Below you find the degree of spin polarisation near the Fermi level, Fermi velocity and density of states near the Fermi level of 7 crystals of three elements. None of these values were measured. They were calculated with PBEsol in VASP 6.6.1.

```
crystal	structure	degree of spin polarisation (%)	mean Fermi velocity (×10⁵ m/s)	DOS within 0.2 eV of the Fermi level (states/eV per atom)
HoNiSb	half-Heusler	90.30	0.71	2.19
VAlN2	P-4m2	46.39	1.84	0.66
CrFeSb2	P-3m1	53.76	3.08	0.79
LaMg2Mn	P4/mmm	12.96	3.31	1.03
CrFeAs2	P-3m1	36.49	3.49	0.61
Ta2FeRu	P4/mmm	38.43	3.79	0.68
MnPd2As	Heusler	9.99	5.52	0.38
```

A pattern appears when we sort by Fermi velocity. As the Fermi velocity becomes higher, the density of states near the Fermi level mostly becomes lower. Some crystals may break the pattern. Not every crystal follows this trend. Compare LaMg2Mn with VAlN2. LaMg2Mn has the higher Fermi velocity of the two, 3.31 ×10⁵ m/s against 1.84 ×10⁵ m/s. Yet its density of states near the Fermi level is higher, 1.03 states/eV per atom against 0.66 states/eV per atom. The density of states near the Fermi level is highest for HoNiSb. Its value is 2.19 states/eV per atom. The density of states near the Fermi level is lowest for MnPd2As. Its value is 0.38 states/eV per atom.